# Minimum direct gaps of crystals of space group R-3

This report covers 17 crystals of space group R-3. Their minimum direct gaps were obtained from r2SCAN calculations carried out with GPAW. The mean atomic mass in the table is not a result of the calculations but follows directly from the formula.

| crystal | minimum direct gap (eV) | mean atomic mass (u) |
|---|---|---|
| CsAuC2N2 | 3.7 | 63.65 |
| Mg6TeSeO12 | 3.7 | 27.22 |
| TiZnO3 | 3.5 | 32.25 |
| LuInO3 | 3.3 | 67.56 |
| Ba2BiSbO6 | 3.3 | 70.14 |
| BiSbO3 | 3.0 | 75.75 |
| TiZnCl6 | 2.2 | 40.74 |
| MgAg2C2O6 | 2.2 | 32.73 |
| CdSnO3 | 1.9 | 55.82 |
| In2O3 | 1.8 | 55.53 |
| LaSn2BiO6 | 1.8 | 68.13 |
| NaAuC2N2 | 1.7 | 45.33 |
| CdHgC2S6 | 1.3 | 52.94 |
| NbCuO3 | 1.3 | 40.89 |
| Ga2S3 | 1.1 | 47.13 |
| TiRuO3 | 0.7 | 39.39 |
| AgSbO3 | 0.7 | 55.53 |

Knowing the minimum direct gap of a crystal in this table tells you little about its mean atomic mass.